**Density and volume per atom across a set of crystals that contain lead**

For 13 crystals that contain lead, we calculated the density and volume per atom with MACE-MPA-0 in MACE, and the results are listed in the table. The mean atomic mass follows from the formula of each crystal and was not calculated.

| crystal | density (g/cm³) | mean atomic mass (u) | volume per atom (Å³) |
|---|---|---|---|
| MgIrPb2O6 (Fm-3m) | 9.4 | 73 | 12.84 |
| Sr2TiPbO6 (I4/m) | 6.4 | 53 | 13.71 |
| SnPbO3 (R3m) | 8.6 | 75 | 14.40 |
| HfSnPb2O6 (Amm2) | 9.3 | 81 | 14.42 |
| MnCo3Ge3Pb (R3) | 9.4 | 82 | 14.48 |
| Ba2TiPbO6 (P4/mmm) | 7.0 | 63 | 14.75 |
| LaNbPb2O6 (Pmm2) | 6.8 | 74 | 18.23 |
| CdPbS2 (I4/mcm) | 6.9 | 96 | 23.14 |
| Hg2Pb3S5 (C2/m) | 7.8 | 118 | 25.26 |
| SnPb2S3 (P-3m1) | 6.6 | 105 | 26.49 |
| Pb3Se2S (P-3m1) | 7.7 | 135 | 29.23 |
| Pb7Se5S2 (R-3m) | 7.7 | 136 | 29.36 |
| Pb4TeSeS2 (I-4m2) | 7.5 | 137 | 30.24 |

Of all the crystals listed, Pb4TeSeS2 has the largest volume per atom (30.24 Å³) and MgIrPb2O6 the smallest (12.84 Å³). In most cases, going to a crystal with a larger volume per atom also brings a higher mean atomic mass. Ba2TiPbO6 and SnPbO3 run against this: Ba2TiPbO6 has the larger volume per atom (14.75 Å³ against 14.40 Å³), yet its mean atomic mass is lower (63 u against 75 u). Among the crystals that contain sulfur, of which there are 6, the volume per atom averages 27.29 Å³. The rest of the table averages 14.69 Å³.